Data on point defects in crystals that contain molybdenum: defect formation energy and density of states near the Fermi level

Listed here are 11 point defects in crystals that contain molybdenum with their defect formation energy and density of states near the Fermi level. All values were calculated with r2SCAN+rVV10 in the unnamed code.

| crystal | crystal structure | defect | defect formation energy (eV) | DOS within 0.4 eV of the Fermi level (states/eV per atom) |
|---|---|---|---|---|
| TiCo6Mo | P-6m2 | H interstitial, cell of 25 atoms | 0.03 | 0.830 |
| Al5Mo | R-3c | Mo vacancy, cell of 47 atoms | 1.69 | 0.257 |
| Ti2MoSi6 | C222 | O interstitial, cell of 37 atoms | −0.51 | 0.293 |
| MoN | P6_3mc | He interstitial, cell of 33 atoms | 4.35 | 0.322 |
| WMoC | P2_12_12 | C vacancy (next to 4 Mo and 2 W), cell of 23 atoms | 0.94 | 0.502 |
| ZrMoSe4 | P-6m2 | O interstitial, cell of 25 atoms | −2.50 | 0.104 |
| ZrMoTe4 | P2_1/m | Te vacancy (site 4 of 4), cell of 23 atoms | 2.12 | 0.407 |
| W3Mo2N5 | Cm | B interstitial, cell of 31 atoms | 2.68 | 0.386 |
| MoSnSe2S2 | P3m1 | Mo vacancy (site 2 of 2), cell of 35 atoms | 4.84 | 0.309 |
| WMo7N8 | Pmm2 | Mo vacancy (site 5 of 5), cell of 31 atoms | 0.06 | 0.367 |
| TiMo8 | I4/mmm | Ti-on-Mo antisite (next to 6 Mo and 2 Ti), cell of 27 atoms | −0.34 | 0.578 |

In this set of crystals, the density of states near the Fermi level does not follow the defect formation energy in any clear way. Each defect is neutral, and its energy is given for atoms exchanged with the pure elements.